## A table of computed Poisson's ratio, shear modulus and mean nearest-neighbour distance for crystals that contain palladium

This table gives computed Poisson's ratio, shear modulus and mean nearest-neighbour distance for 17 crystals that contain palladium. The calculations used SevenNet-l3i5 as implemented in SevenNet.

```
crystal      structure  Poisson's ratio  shear modulus (GPa)  mean nearest-neighbour distance (Å)
La9Pd4Pt2           P1           0.4474                    5                                 3.00
AuPdSnSb          P3m1           0.4154                   15                                 2.79
Zr3Al3Ag2Pd      P-62m           0.3897                   28                                 2.70
CrPd3Rh5          Imm2           0.3615                   64                                 2.63
MnFeNiPd          Pmmm           0.3274                   46                                 2.60
Pd2Pt2GeSn        Pmmm           0.4067                   24                                 2.59
FeCoNi3Pd3       P-4m2           0.3054                   57                                 2.57
MnCoNi3Pd3        Pmm2           0.3092                   69                                 2.56
Ni2Pd            P-6m2           0.3586                   61                                 2.53
NiPd2Pt2Ge        Pmmm           0.4322                   23                                 2.52
PdPtSiGe            Pm           0.4043                   29                                 2.50
Pd2PtRuSi4          Pm           0.3782                   45                                 2.43
NiPd3Ru2Si3         Pm           0.3943                   49                                 2.41
NiPd2RuSi4          Pm           0.3777                   45                                 2.39
CoPdPt2Si4          Pm           0.3921                   37                                 2.37
CoPdSi2           Pmmn           0.3404                   35                                 2.36
Pd3Bi2O2          R-3m           0.3840                   22                                 2.33
```

Among these crystals, the Poisson's ratio is highest for La9Pd4Pt2 (0.4474). It is lowest for FeCoNi3Pd3 (0.3054). Crystals with a higher shear modulus tend to have a lower Poisson's ratio. The trend is not strict. An exception appears for NiPd3Ru2Si3 and CoPdSi2. Their shear moduli are 49 GPa and 35 GPa, so the shear modulus of NiPd3Ru2Si3 is higher. Their Poisson's ratios are 0.3943 and 0.3404, so the Poisson's ratio of NiPd3Ru2Si3 is higher. Averaged over the 4 crystals that contain cobalt, the Poisson's ratio is 0.3368. The other crystals give a mean of 0.3906.